## Table of minimum direct gap, ionisation energy and electron affinity for films with (100) faces

This table collects calculated minimum direct gap, ionisation energy and electron affinity for 7 films with (100) faces, obtained with LDA in GPAW. These calculations start from structures relaxed with another method, HSE06.

| crystal | crystal structure | film | minimum direct gap (eV) | ionisation energy (eV) | electron affinity (eV) |
|---|---|---|---|---|---|
| Mg2SbN3(100) | Cmc2_1 | 15.4 Å | 1.61 | 5.2 | 3.647 |
| SrZnAsF(100) | P4/nmm | 8.1 Å | 0.89 | 3.8 | 2.926 |
| Sn2Te5(100) | C2/m | 5.8 Å | 1.01 | 4.7 | 3.731 |
| TeO2(100) | P2_12_12_1 | 10.7 Å | 2.78 | 6.9 | 4.193 |
| BiVO4(100) | I4_1/amd | 11.0 Å | 2.55 | 7.7 | 5.224 |
| CdHgS2(100) | Pna2_1 | 7.2 Å | 1.08 | 6.0 | 4.927 |
| InAlN2(100) | Pna2_1 | 8.6 Å | 1.22 | 5.6 | 4.554 |

Crystals with a higher ionisation energy mostly have a larger minimum direct gap as well, though not without exception. CdHgS2(100) has a higher ionisation energy than Mg2SbN3(100) (6.0 eV against 5.2 eV), yet its minimum direct gap is smaller: 1.08 eV against 1.61 eV.